## Crystals that contain titanium and their density and elastic constant C13

We calculated density and elastic constant C13 for 18 crystals that contain titanium with SevenNet-l3i5, using SevenNet, and put the results in the table below. The mean atomic mass follows directly from the chemical formula, so no calculation was needed for it.

| crystal | structure | density (g/cm³) | C13 (GPa) | mean atomic mass (u) |
|---|---|---|---|---|
| Ca3TiP2C | P-6m2 | 2.63 | 54.74 | 35 |
| CaSc2TiO6 | R3 | 3.74 | 93.15 | 27 |
| MgTiN2 | P6_3/mmc | 4.11 | 21.15 | 25 |
| Ca2TiRuO6 | P4/mmm | 4.54 | 120.67 | 33 |
| Sr2ZrTiO6 | P4/mmm | 5.01 | 85.86 | 41 |
| TiCdCu2Se4 | I-42m | 5.17 | 49.35 | 75 |
| Ti2NbP2C | P3m1 | 5.27 | 148.56 | 44 |
| TiCrN2 | P4/mmm | 5.72 | 138.19 | 32 |
| La2TiSnO6 | R-3 | 6.13 | 36.97 | 54 |
| La2TiFeO6 | P4/mmm | 6.34 | 98.04 | 48 |
| La2TiNiO6 | P4/mmm | 6.55 | 128.75 | 48 |
| TiV2MoN4 | P3m1 | 6.56 | 156.03 | 38 |
| Zr2TiN2O | I4/mmm | 6.61 | 177.78 | 46 |
| Ti4AlMo2Sn | R-3m | 6.72 | 125.84 | 66 |
| Ti2TaMoCN3 | P3m1 | 8.44 | 132.31 | 53 |
| TiTa2V2C5 | I4/mmm | 9.22 | 128.60 | 57 |
| TiAlCo8W2 | P3m1 | 10.50 | 159.24 | 76 |
| TiWGe | I4mm | 10.77 | 154.83 | 101 |

The range of elastic constant C13 runs from 21.15 GPa for MgTiN2 up to 177.78 GPa for Zr2TiN2O. There's a general trend here: the higher the elastic constant C13, the higher the density, more or less. Ca2TiRuO6 and La2TiSnO6 don't follow the trend. The elastic constant C13 of Ca2TiRuO6 is 120.67 GPa, that of La2TiSnO6 36.97 GPa, yet Ca2TiRuO6 has the lower density: 4.54 g/cm³ against 6.13 g/cm³. Compare Ti2NbP2C with Ti4AlMo2Sn as well: Ti2NbP2C has a higher elastic constant C13, 148.56 GPa against 125.84 GPa, and still its density of 5.27 g/cm³ is lower than the 6.72 g/cm³ we get for Ti4AlMo2Sn. TiV2MoN4 and TiWGe have nearly the same elastic constant C13, 156.03 GPa and 154.83 GPa, but their density differs clearly: 6.56 g/cm³ against 10.77 g/cm³.

One caveat: whether all of these crystals can be made is not something this kind of calculation shows, and some exist only on paper.